**Density of states near the Fermi level and Fermi velocity of crystals that contain nickel: calculated values**

Please find below the density of states near the Fermi level and Fermi velocity of 16 crystals that contain nickel, which I calculated with PBE in CP2K. The structures were not relaxed in these calculations but had been relaxed with PBEsol before. The column for mean atomic mass requires no calculation, since it follows from the formula.

| crystal | structure | mean atomic mass (u) | DOS within 0.2 eV of the Fermi level (states/eV per atom) | mean Fermi velocity (×10⁵ m/s) |
|---|---|---|---|---|
| NiS | NiAs type | 45.4 | 0.63 | 3.49 |
| FeNi | C2/m | 57.3 | 0.87 | 2.88 |
| HfNiSi2 | P4/mmm | 73.3 | 0.46 | 4.97 |
| NiB | Cmcm | 34.8 | 0.28 | 4.77 |
| Al2Ni | P-3m1 | 37.6 | 0.40 | 5.92 |
| MnFeNiPt | P4mm | 91.1 | 0.65 | 4.01 |
| Ta2Ni | antifluorite | 140.2 | 1.18 | 3.35 |
| NiMo2 | fluorite | 83.5 | 1.26 | 3.60 |
| Co2NiGe | Heusler | 62.3 | 1.08 | 2.59 |
| NiCu3 | P4/mmm | 62.3 | 0.56 | 5.05 |
| AlNiRu2 | Heusler | 72.0 | 1.12 | 2.75 |
| CoNiB2 | Amm2 | 34.8 | 0.51 | 3.30 |
| Ni2Si | I4/mmm | 48.5 | 0.41 | 6.49 |
| TiNiSi2 | P4/mmm | 40.7 | 0.49 | 4.08 |
| V2Ni | antifluorite | 53.5 | 1.79 | 2.41 |
| AlNi | CsCl type | 42.8 | 0.42 | 7.24 |

The Fermi velocity is highest for AlNi and lowest for V2Ni, at 7.24 ×10⁵ m/s and 2.41 ×10⁵ m/s. The density of states near the Fermi level and the Fermi velocity tend to move in opposite directions: crystals with a higher density of states near the Fermi level mostly show a lower Fermi velocity. An exception can be seen in NiMo2, whose density of states near the Fermi level (1.26 states/eV per atom) is higher than that of FeNi (0.87 states/eV per atom), while its Fermi velocity (3.60 ×10⁵ m/s) is higher than that of FeNi (2.88 ×10⁵ m/s). The mean Fermi velocity is 5.30 ×10⁵ m/s for the 3 crystals that contain aluminium, against 3.92 ×10⁵ m/s for the rest.